The volume per atom, effective hole mass, formation energy and density of crystals that contain platinum

Using GPAW and PBEsol, I worked out the volume per atom, effective hole mass, formation energy and density of 9 crystals that contain platinum. The results are gathered in the table.

| crystal | volume per atom (Å³) | hole mass (mₑ) | formation energy (eV/atom) | density (g/cm³) |
|---|---|---|---|---|
| ZrHf3Pt4Ge4 (P-43m) | 19.053 | 0.4 | −0.9950 | 12.329 |
| Zr3HfPt4Ge4 (P-43m) | 19.139 | 0.4 | −1.0208 | 11.012 |
| TiPtGe (half-Heusler) | 17.294 | 0.7 | −0.8882 | 10.100 |
| Ti4PdPt3SiSn3 (R3m) | 18.631 | 0.8 | −0.8111 | 9.413 |
| HgPtS2 (P3m1) | 22.401 | 0.5 | −0.2751 | 8.521 |
| NaPt2S3 (R-3m) | 20.308 | 1.3 | −0.6418 | 6.941 |
| CsRbPt3S4 (Cmmm) | 25.604 | 1.1 | −0.7626 | 6.715 |
| CsRbPt3S4 (Cmcm) | 25.619 | 1.1 | −0.7624 | 6.711 |
| PtSn3Se8 (R-3m) | 25.635 | 0.8 | −0.3692 | 6.386 |

- On average, the effective hole mass is 0.5 mₑ for the 3 crystals that contain germanium and 0.9 mₑ for the rest.
- The density and the effective hole mass largely move against each other: the higher the one, the smaller the other, as a rule.
- The tendency does not hold for NaPt2S3 compared with PtSn3Se8. Although the density of NaPt2S3 is higher (6.941 g/cm³ against 6.386 g/cm³), its effective hole mass, 1.3 mₑ, is larger than the 0.8 mₑ of PtSn3Se8.